Computed gap between filled and empty levels, maximum shift of a host atom, outward shift of the neighbours and defect formation energy for a set of point defects in crystals that contain carbon

Below are 12 point defects in crystals that contain carbon with their gap between filled and empty levels, maximum shift of a host atom, outward shift of the neighbours and defect formation energy. All values were calculated with r2SCAN using the unnamed plane-wave code.

| crystal | crystal structure | defect | gap between filled and empty levels (eV) | max. shift of a host atom (Å) | mean outward shift of neighbours (Å) | defect formation energy (eV) |
|---|---|---|---|---|---|---|
| C | diamond | C vacancy, cell of 53 atoms | 0.0 | 0.1 | 0.123 | 6.4 |
| CaC2 | I4/mmm | Ca vacancy, cell of 47 atoms | 0.0 | 0.1 | 0.053 | 9.0 |
| SnC | P6_3mc | Sn-on-C antisite (site 1 of 3), cell of 48 atoms | 0.0 | 0.5 | 0.333 | 5.0 |
| Y2CS | R-3m | C-on-S antisite, cell of 28 atoms | 0.0 | 0.1 | -0.140 | 6.7 |
| CsCuC2 | P4_2/mmc | Cu vacancy, cell of 31 atoms | 0.0 | 0.1 | -0.012 | 3.5 |
| ScGa3C3 | P6_3/mmc | Ga-on-Sc antisite, cell of 56 atoms | 0.2 | 0.0 | -0.018 | 4.7 |
| Si5SnC6 | P3m1 | Si-on-Sn antisite, cell of 48 atoms | 1.6 | 0.2 | -0.190 | -3.4 |
| Si3SnC4 | P-43m | Sn-on-Si antisite, cell of 64 atoms | 1.9 | 0.2 | 0.212 | 2.4 |
| SiC | wurtzite | C-on-Si antisite, cell of 48 atoms | 2.7 | 0.2 | -0.203 | 3.1 |
| K2CO3 | C2/c | O vacancy (site 2 of 2), cell of 35 atoms | 3.2 | 0.3 | -0.306 | 4.8 |
| ZnCdC2O6 | R-3 | O vacancy, cell of 39 atoms | 3.4 | 0.5 | -0.111 | 4.5 |
| LiH3C3N3ClO3 | R3m | O vacancy, cell of 27 atoms | 3.8 | 0.2 | -0.212 | 4.3 |

Crystals with a larger outward shift of the neighbours mostly have a smaller gap between filled and empty levels. An exception: the Sn-on-Si antisite in Si3SnC4, with outward shift of the neighbours 0.212 Å, has a gap between filled and empty levels of 1.9 eV, while the C-on-S antisite in Y2CS, with outward shift of the neighbours -0.140 Å, has 0.0 eV. So the Sn-on-Si antisite in Si3SnC4 has the larger outward shift of the neighbours, but its gap between filled and empty levels is larger. Averaged over the 3 crystals that contain oxygen, the gap between filled and empty levels is 3.5 eV. For the remaining crystals it is 0.7 eV. The energies are for neutral defects, with the pure elements as the source and sink of atoms.